Properties of nitrogen-doped crystals: distance to the site's neighbours and change in volume per atom

This table contains distance to the site's neighbours and change in volume per atom of 15 nitrogen-doped crystals, computed at the PET-MAD-S 1.6 level with UPET 0.3.1.

| crystal | crystal structure | defect | mean distance to neighbours (Å) | change in volume (%) |
|---|---|---|---|---|
| SiGe | zinc blende | N-doped, cell of 32 atoms | 1.98 | -4.458 |
| SiGe2 | P3m1 | N-doped, cell of 24 atoms | 2.10 | -4.430 |
| TiB | Pnma | N-doped, cell of 32 atoms | 1.72 | -1.645 |
| NbSi2C3 | R3 | N-doped, cell of 24 atoms | 1.96 | -0.913 |
| Zr2Al4C5 | R-3m | N-doped, cell of 33 atoms | 2.05 | -0.856 |
| TiTa2C3 | P-3m1 | N-doped, cell of 24 atoms | 2.23 | -0.366 |
| Os3Sn15O14 | Cm | N-doped, cell of 32 atoms | 2.03 | -0.345 |
| SiSnC2 | P3m1 | N-doped, cell of 32 atoms | 2.10 | -0.204 |
| TaNbC2 | R-3m | N-doped, cell of 28 atoms | 2.31 | -0.129 |
| ReW3O12 | P4/mmm | N-doped, cell of 32 atoms | 1.86 | 0.429 |
| BaRuO3 | P6_3/mmc | N-doped, cell of 30 atoms | 1.89 | 0.478 |
| AcH2 | fluorite | N-doped, cell of 48 atoms | 2.45 | 0.898 |
| Si3Ge3SnC | Pmm2 | N-doped, cell of 32 atoms | 2.15 | 0.923 |
| Si3Ge2C | Cm | N-doped, cell of 36 atoms | 2.10 | 1.113 |
| TiH2 | fluorite | N-doped, cell of 24 atoms | 1.93 | 2.900 |

Within this set, the distance to the site's neighbours and the change in volume per atom vary without a clear connection. Among the listed crystals, 4 contain germanium. Their mean change in volume per atom is -1.713 %, compared with 0.022 % for the rest.